This table holds minimum direct gaps for 12 crystals of space group R-3m. The values come from WC calculations in GPAW. All calculations use structures relaxed earlier with PBEsol. Unlike the other columns, the mean atomic mass follows directly from the formula.

| crystal | mean atomic mass (u) | minimum direct gap (eV) |
|---|---|---|
| Ba2PI | 108.1 | 1.104 |
| Ba2AsCl | 96.3 | 0.964 |
| Ba2PCl | 85.3 | 1.020 |
| KBiS2 | 78.0 | 1.671 |
| Ca2PI | 59.5 | 1.768 |
| LaCuO2 | 58.6 | 2.431 |
| CsMgCl3 | 52.7 | 5.166 |
| RbYO2 | 51.6 | 3.764 |
| AlCuO2 | 30.6 | 2.555 |
| Zn2Al3GaO8 | 29.2 | 3.539 |
| BaMgC2O6 | 28.2 | 4.173 |
| LiGaO2 | 27.2 | 4.166 |

The minimum direct gap tends to be smaller where the mean atomic mass is higher. One exception: CsMgCl3 has a higher mean atomic mass than Zn2Al3GaO8 (52.7 u against 29.2 u), while its minimum direct gap is larger (5.166 eV against 3.539 eV).